Values of formation energy, density of states near the Fermi level, volume per atom and density for 11 crystals of space group P-6m2 are given below. They were calculated with the unnamed code at the r2SCAN level.

```
crystal     formation energy (eV/atom)  DOS within 0.2 eV of the Fermi level (states/eV per atom)  volume per atom (Å³)  density (g/cm³)
Sr2NiCuSb2                       -0.78                                                        0.5                 25.75            5.816
Al4AsPS3                         -0.56                                                        0.1                 19.37            2.953
InCu2Sb                          -0.04                                                        0.3                 18.66            8.090
In3Cu4Au                          0.19                                                        0.3                 17.57            9.399
AgAu2Pt                          -0.01                                                        0.3                 16.78           17.236
Ni2Pd2SiGe                       -0.26                                                        0.5                 12.98            9.187
HfNbC2                           -0.27                                                        0.6                 12.30            9.973
Zr2Ta2VN5                        -1.33                                                        0.4                 10.92           10.116
Ta2NbN3                          -1.34                                                        0.0                 10.80           12.731
HfTiN2                           -1.80                                                        0.3                 10.59            9.970
TiTa3N4                          -1.24                                                        0.4                 10.54           12.733
```

The volume per atom ranges from 10.54 Å³ for TiTa3N4 to 25.75 Å³ for Sr2NiCuSb2. The density and the volume per atom tend to move in opposite directions in this table.

An exception: AgAu2Pt has a higher density than HfTiN2 (17.236 g/cm³ against 9.970 g/cm³), yet its volume per atom of 16.78 Å³ is larger than the 10.59 Å³ of HfTiN2. AgAu2Pt is denser than HfTiN2 even though its volume per atom is larger. This is because its atoms are heavier on average, at 174.22 u against 63.59 u. Of the crystals listed, 3 contain copper. Their mean volume per atom is 20.66 Å³, against 13.04 Å³ for the others.